Fermi velocity and density of states near the Fermi level of crystals of space group R3m

This entry collects Fermi velocity and density of states near the Fermi level of 12 crystals of space group R3m. We calculated everything with r2SCAN+rVV10, using VASP. The structures used here were relaxed with rev-vdW-DF2 first. The mean atomic mass is not a calculated result. It follows directly from the formula.

```
crystal  mean atomic mass (u)  mean Fermi velocity (×10⁵ m/s)  DOS within 0.2 eV of the Fermi level (states/eV per atom)
GeSnPbC                102.64                           4.822                                                       0.19
VInGeC                  62.60                           3.949                                                       0.28
SnPbTeC                116.38                           9.145                                                       0.33
Mn2SbBr                 77.89                           3.829                                                       0.35
Mn2AsBr                 66.18                           3.758                                                       0.36
CaRuN2                  42.29                           3.221                                                       0.37
RuSnN2                  61.95                           2.666                                                       0.38
LiGaTe2                 82.97                           6.111                                                       0.40
BaRuN2                  66.60                           2.981                                                       0.48
VGeSnC                  63.57                           5.900                                                       0.50
GaAgTe2                108.20                           6.506                                                       0.53
RuPbN2                  84.07                           2.467                                                       0.54
```

Of all crystals in the table, RuPbN2 has the highest density of states near the Fermi level (0.54 states/eV per atom) and GeSnPbC the lowest density of states near the Fermi level (0.19 states/eV per atom). Knowing the Fermi velocity here doesn't tell you much about the density of states near the Fermi level. Among the crystals, 4 contain carbon. Their mean density of states near the Fermi level is 0.33 states/eV per atom, against 0.43 states/eV per atom for the remaining ones.